## Crystals that contain nitrogen: calculated volume per atom, formation energy and density of states near the Fermi level

Calculations with HSE06 in the unnamed code supply the volume per atom, formation energy and density of states near the Fermi level of the 10 crystals that contain nitrogen gathered in the following table. Mean atomic masses are taken from the formula rather than from the calculations.

```
crystal           mean atomic mass (u)  volume per atom (Å³)  formation energy (eV/atom)  DOS within 0.2 eV of the Fermi level (states/eV per atom)
ScTiN2 (R-3m)                    30.21                 10.16                       -1.97                                                      0.248
Hf4CN3 (I4/mmm)                  96.00                 11.80                       -1.65                                                      0.211
HfTi2MoN4 (Pmm2)                 53.28                 10.00                       -1.37                                                      0.247
TiTa2NbN4 (Pmm2)                 69.84                 10.41                       -1.32                                                      0.366
TiNb2MoN4 (P3m1)                 48.21                 10.16                       -1.04                                                      0.297
NbAlN2 (P3m1)                    36.98                 11.86                       -0.89                                                      0.359
Nb5C2N3 (P-6m2)                  53.06                 10.91                       -0.89                                                      0.320
Nb4VC2N3 (P-6m2)                 48.86                 10.47                       -0.85                                                      0.362
VW3CN3 (P3m1)                    82.06                  9.73                       -0.34                                                      0.368
TaWN2 (P3m1)                     98.20                 12.30                       -0.31                                                      0.594
```

In general, a higher density of states near the Fermi level goes together with a higher formation energy, though not in every case. One exception is TiTa2NbN4: its density of states near the Fermi level is higher than that of Nb5C2N3 (0.366 states/eV per atom against 0.320 states/eV per atom), yet its formation energy, -1.32 eV/atom, is lower than that of Nb5C2N3, -0.89 eV/atom. With 0.594 states/eV per atom, TaWN2 has the highest density of states near the Fermi level in the table, and Hf4CN3 has the lowest, at 0.211 states/eV per atom. For TiTa2NbN4 and VW3CN3, the density of states near the Fermi level is close (0.366 states/eV per atom and 0.368 states/eV per atom), whereas the formation energy is not (-1.32 eV/atom and -0.34 eV/atom).